Table of elastic constant C44 and transverse speed of sound for crystals of space group P2_13

We consider 10 crystals of space group P2_13. Their elastic constant C44 and transverse speed of sound were calculated with UPET at the PET-OMAD-S level and are listed below.

| crystal | C44 (GPa) | transverse speed of sound (km/s) |
|---|---|---|
| SnSO | 24.85 | 2.131 |
| PdSi | 37.63 | 2.094 |
| TiSO | 51.31 | 3.671 |
| ZrSO | 55.22 | 3.196 |
| HfSO | 60.29 | 2.610 |
| IrSbSe | 66.01 | 2.636 |
| CoGe | 92.85 | 2.999 |
| RuSi | 117.95 | 3.301 |
| TcSi | 120.29 | 3.581 |
| CoSi | 122.90 | 4.183 |

A tendency can be seen in the table: a higher elastic constant C44 mostly comes with a higher transverse speed of sound. An exception is CoGe. Its elastic constant C44 of 92.85 GPa exceeds the 51.31 GPa of TiSO, but its transverse speed of sound, 2.999 km/s, is lower than that of TiSO, 3.671 km/s. Another case that does not follow the tendency concerns IrSbSe and ZrSO. IrSbSe has the higher elastic constant C44 of the two (66.01 GPa compared with 55.22 GPa), whereas its transverse speed of sound is lower, at 2.636 km/s compared with 3.196 km/s for ZrSO. Consider the series TiSO 3.671 km/s, ZrSO 3.196 km/s, HfSO 2.610 km/s. Only one element differs from step to step, each time the next one down its group, and the transverse speed of sound becomes smaller at each step. The transverse speed of sound ranges from 2.094 km/s for PdSi to 4.183 km/s for CoSi.